## Computed net spin moments per atom for crystals of space group Cmmm

We calculate net spin moments per atom for 17 crystals of space group Cmmm with LDA, running FLEUR MaX-R8.1, and list the results below. We take structures that were relaxed beforehand with PBEsol, not with the method of these calculations. The column of mean atomic mass comes from the chemical formula alone.

```
crystal    mean atomic mass (u)  net moment per atom (μB)
VCrO4                      27.8                     0.489
Ti2Cr2CN3                  31.7                     0.260
Cr4CN3                     32.8                     0.641
Fe2Ni2O                    49.0                     1.428
FeCo                       57.4                     2.083
MnFeNi6                    57.9                     1.149
CoCu                       61.2                     0.744
Fe2Ni9Pt                   69.6                     0.928
Fe9Pd2Pt                   75.9                     1.881
Fe2Co3Pt                   80.6                     1.763
Co3Cu2Pt                   83.2                     0.797
FeCo2Sn3                   88.3                     0.246
Fe2CoIr                    90.7                     1.772
Fe2NiPt                    91.4                     1.538
FePd3                      93.8                     0.997
TaMn                      117.9                     0.000
CoW7                      168.2                     0.170
```

Among these crystals, FeCo shows the largest net spin moment per atom (2.083 μB), while TaMn shows the smallest (0.000 μB). For this set, knowing the mean atomic mass tells us little about the net spin moment per atom. A close match in mean atomic mass (57.4 u for FeCo, 57.9 u for MnFeNi6) goes with a clear difference in net spin moment per atom (2.083 μB against 1.149 μB).